**Computed change in volume per atom and distance to the site's neighbours, point defects in crystals that contain sulfur**

This page collects change in volume per atom and distance to the site's neighbours for 11 point defects in crystals that contain sulfur. All values come from PBEsol calculations in the unnamed plane-wave code.

| crystal | crystal structure | defect | change in volume (%) | mean distance to neighbours (Å) |
|---|---|---|---|---|
| Cu3SbS4 | I-42m | 12.5% N | −5.86 | 1.97 |
| SnPb5Te4S2 | Pm | Sb-doped, cell of 24 atoms | −0.78 | 3.00 |
| Cd3Hg2SeS4 | I-4m2 | Al-doped, cell of 30 atoms | −0.52 | 2.29 |
| Re3SnTe4S4 | R3m | Bi-doped, cell of 48 atoms | 0.60 | 2.89 |
| HgS | zinc blende | 3.7% Cl | 1.09 | 2.87 |
| Zn6Te3SeS2 | P31m | Ga-doped, cell of 36 atoms | 1.11 | 2.60 |
| CuSbS2 | Pnma | 25% Ti | 1.28 | 2.36 |
| ZnAg2SnS4 | Pmn2_1 | Br-doped, cell of 32 atoms | 2.33 | 2.77 |
| NbS | NiAs type | Te-doped, cell of 36 atoms | 2.45 | 2.73 |
| Zn5Se2S3 | R3m | Cl-doped, cell of 30 atoms | 2.54 | 2.56 |
| ZnHgS2 | P6_3mc | Cl-doped, cell of 32 atoms | 2.66 | 2.75 |

Cl-doped ZnHgS2 shows the largest change in volume per atom in the table, at 2.66 %, while Cu3SbS4 with 12.5% N has the smallest, at −5.86 %. In this table, change in volume per atom and distance to the site's neighbours show no clear relation. Averaging the change in volume per atom gives 2.16 % over the 4 crystals that contain zinc and −0.25 % over the others.